Calculated net spin moment per atom and formation energy of crystals that contain vanadium

This table gives 11 crystals that contain vanadium and their net spin moment per atom and formation energy. All values come from LDA calculations run in SIESTA 5.4.2.

```
crystal   structure  net moment per atom (μB)  formation energy (eV/atom)
VSbTe4        P-6m2                      0.13                       −0.06
TaVS5          Pmm2                      0.06                       −0.84
RbVMnO6        Imma                      0.11                       −2.20
V2MnCrO7         C2                      0.82                       −2.51
NbVCr2O8       Pmmm                      0.49                       −2.64
NbV3O8         C222                      0.32                       −2.93
VSiO4        I4_1md                      0.17                       −3.02
HfVO4        I4_1md                      0.17                       −3.34
Ti3VO8         C222                      0.07                       −3.39
Hf2NbVO8       Cmm2                      0.17                       −3.42
Hf2TiVO8       C222                      0.08                       −3.56
```

Knowing the formation energy of a crystal in this table says little about its net spin moment per atom. The net spin moment per atom ranges from 0.06 μB for TaVS5 to 0.82 μB for V2MnCrO7.